# Maximum atomic spin moment and density of states near the Fermi level for a set of point defects in crystals that contain iron

Listed below are the maximum atomic spin moment and density of states near the Fermi level of 19 point defects in crystals that contain iron. None of the values is taken from experiment: each was calculated with PBE, with VASP used for the runs.

```
crystal      crystal structure                                      defect  max. spin moment of an atom (μB)  DOS within 0.4 eV of the Fermi level (states/eV per atom)
Fe2Co3                  I4/mmm                                      10% Zn                             2.720                                                      0.785
TaFe2                 P6_3/mmc                  Nb-doped, cell of 36 atoms                             1.362                                                      1.308
FeSn                    P6/mmm                  Sb-doped, cell of 36 atoms                             2.074                                                      0.793
FeB                       Pnma                                    12.5% Co                             1.325                                                      0.775
Fe2Ni3Pt3                 P4mm                                    16.7% Cu                             3.118                                                      0.970
Fe4Ni3Pt                  Cmmm                  Zn-doped, cell of 32 atoms                             2.711                                                      0.774
Fe4AsP                    P4mm                                    12.5% Zn                             2.412                                                      0.989
Fe2CoNi                   Pmmm                                      25% Pt                             2.650                                                      0.992
ScTaFeCo                  P4mm                Sc vacancy, cell of 31 atoms                             0.739                                                      0.693
Al2Fe3Mo3C2              P-4m2                                    16.7% Cr                             1.814                                                      0.860
Fe3P                       I-4                                     12.5% S                             2.258                                                      0.920
AlGaFeCo                  P4mm                  Zn-doped, cell of 32 atoms                             1.024                                                      0.784
FeHgPt2                 P4/mmm                Pt vacancy, cell of 31 atoms                             3.122                                                      0.650
Fe3CoB4                     Pm                                       25% P                             0.791                                                      0.719
FePd3               Cu3Au type                                      25% Mn                             3.898                                                      0.907
Fe7Co                    Im-3m         Fe-on-Co antisite, cell of 32 atoms                             2.426                                                      0.825
Ba2NbFeO6                 Amm2           Nb interstitial, cell of 31 atoms                             3.485                                                      0.270
AlFeCo2                Heusler                  Ga-doped, cell of 32 atoms                             2.744                                                      0.424
FeGe                    P6/mmm  Ge vacancy (site 2 of 2), cell of 35 atoms                             1.569                                                      0.778
```

No clear relation between the maximum atomic spin moment and the density of states near the Fermi level can be seen in this table. The largest maximum atomic spin moment in the table is found for FePd3 with 25% Mn, at 3.898 μB, and the smallest maximum atomic spin moment for the Sc vacancy in ScTaFeCo, at 0.739 μB. The 3 crystals that contain platinum have a mean maximum atomic spin moment of 2.984 μB, whereas the mean for the others is 2.081 μB.